Bismuth-doped crystals that contain oxygen: maximum atomic spin moment, change in volume per atom and distance to the site's neighbours

This memo reports maximum atomic spin moment, change in volume per atom and distance to the site's neighbours for 13 bismuth-doped crystals that contain oxygen. All values come from PBEsol calculations in the unnamed code.

| crystal | crystal structure | defect | max. spin moment of an atom (μB) | change in volume (%) | mean distance to neighbours (Å) |
|---|---|---|---|---|---|
| MgVO3 | Cmcm | Bi-doped, cell of 40 atoms | 0.77 | -0.95 | 2.111 |
| Mg2HfGeO6 | R3 | Bi-doped, cell of 40 atoms | 0.17 | 1.17 | 2.231 |
| Al2NiO4 | spinel | Bi-doped, cell of 28 atoms | 1.43 | 5.82 | 2.146 |
| KLaMoO4 | P4/nmm | Bi-doped, cell of 28 atoms | 0.51 | 6.66 | 2.373 |
| Mg2GeO4 | spinel | Bi-doped, cell of 56 atoms | 0.17 | 2.84 | 2.095 |
| FeAl2O4 | spinel | Bi-doped, cell of 28 atoms | 2.94 | 5.38 | 2.149 |
| ZnCr2Se2O2 | Cm | Bi-doped, cell of 28 atoms | 2.48 | 1.80 | 2.755 |
| Y2Si2O7 | P2_1/m | Bi-doped, cell of 44 atoms | 0.22 | 1.73 | 2.103 |
| ZrGeO4 | P4/nbm | Bi-doped, cell of 24 atoms | 0.12 | 5.52 | 2.102 |
| TiZnO3 | R3c | Bi-doped, cell of 40 atoms | 0.12 | 3.39 | 2.143 |
| Ba2SnO4 | I4/mmm | Bi-doped, cell of 35 atoms | 0.20 | 2.45 | 2.194 |
| BaZr2SnO6 | Pmm2 | Bi-doped, cell of 40 atoms | 0.14 | 0.47 | 2.444 |
| ZrSiO4 | I4_1/amd | Bi-doped, cell of 48 atoms | 0.17 | 3.67 | 2.035 |

The change in volume per atom ranges from -0.95 % for Bi-doped MgVO3 up to 6.66 % for Bi-doped KLaMoO4. Across the table, the change in volume per atom and the distance to the site's neighbours vary without a clear connection. For the 3 crystals that contain magnesium, the change in volume per atom averages 1.02 %. The rest average 3.69 %.